The table below lists the Debye temperature and Grüneisen parameter of 7 crystals with the half-Heusler structure that contain bismuth. I calculated all values with PET-OMAD-S in UPET.

```
crystal,elastic Debye temperature (K),Grüneisen parameter at 300 K
MgPdBi,202.49,2.134
MgCuBi,235.96,2.025
YPtBi,229.78,1.944
NbFeBi,293.83,1.927
YPdBi,242.19,1.821
YNiBi,286.88,1.753
MgNiBi,272.87,1.524
```

As a rule, where the Debye temperature is higher, the Grüneisen parameter is smaller. There are exceptions, such as NbFeBi and MgNiBi: NbFeBi has the higher Debye temperature (293.83 K against 272.87 K), yet its Grüneisen parameter is larger (1.927 against 1.524). Take the series YNiBi 1.753, YPdBi 1.821, YPtBi 1.944. One element goes down its group step by step, and each step raises the Grüneisen parameter.